For 10 crystals that contain platinum I computed the longitudinal speed of sound, Poisson's ratio and transverse speed of sound with PET-OMat-S in UPET, and the results are collected in the table below.

```
crystal        structure  longitudinal speed of sound (km/s)  Poisson's ratio  transverse speed of sound (km/s)
PdPt5SiGe2          Amm2                                3.94             0.39                             1.651
LiTiFePt           F-43m                                4.02             0.32                             2.066
Co4Cu5Pt3           Pmm2                                4.51             0.35                             2.142
Cu3Pt2              R-3m                                4.38             0.33                             2.192
Ni4Pt3              C2/m                                4.62             0.34                             2.290
Co2Cu2Pt             R3m                                4.89             0.31                             2.559
AlCoNiPt            Pmmm                                4.99             0.32                             2.572
MnFeCo2Ni2Pt2     P4/mmm                                4.90             0.29                             2.666
AlPtMo6             Pm-3                                5.62             0.32                             2.886
Co3PtSi4              R3                                6.00             0.34                             2.971
```

As a rough rule in this table, the transverse speed of sound is higher for crystals whose longitudinal speed of sound is higher, although not every pair follows it. The trend breaks for Co4Cu5Pt3 relative to Cu3Pt2, where a higher longitudinal speed of sound (4.51 km/s rather than 4.38 km/s) comes with a transverse speed of sound that is lower, namely 2.142 km/s rather than 2.192 km/s. Of all the entries, Co3PtSi4 shows the highest longitudinal speed of sound (6.00 km/s) and PdPt5SiGe2 the lowest (3.94 km/s).